# Results for crystals of space group P4/mmm that contain fluorine: Young's modulus, lattice parameter a, elastic constant C13 and maximum zone-centre phonon frequency without LO shift

Here we have 7 crystals of space group P4/mmm that contain fluorine. Their Young's modulus, lattice parameter a, elastic constant C13 and maximum zone-centre phonon frequency without LO shift were computed with PET-MAD-S 1.6+D3(BJ), using UPET.

```
crystal     Young's modulus (GPa)  a (Å)  C13 (GPa)  max. phonon at Γ, no LO shift (cm⁻¹)
ScAl2F9                     156.7  3.785       24.0                                   761
Al2InF9                     137.9  3.846       30.2                                   870
Rb2MgZnF6                   118.2  4.062       51.1                                   433
Rb2BaZnF6                    41.6  4.739       15.6                                   571
CsKF2                        21.1  4.038        8.7                                   217
Cs2CdCl2F2                   18.7  4.716        7.6                                   252
Rb4SrSe2F2                   17.6  4.838        5.3                                   258
```

For the maximum zone-centre phonon frequency without LO shift, the extremes are Al2InF9 (870 cm⁻¹) and CsKF2 (217 cm⁻¹). If you compare crystals two at a time, the one with the higher Young's modulus mostly also has the higher maximum zone-centre phonon frequency without LO shift. The tendency does not hold for CsKF2 and Rb4SrSe2F2. The Young's modulus is 21.1 GPa for CsKF2 and 17.6 GPa for Rb4SrSe2F2, while the maximum zone-centre phonon frequency without LO shift is 217 cm⁻¹ and 258 cm⁻¹ respectively, so the maximum zone-centre phonon frequency without LO shift of CsKF2 is lower.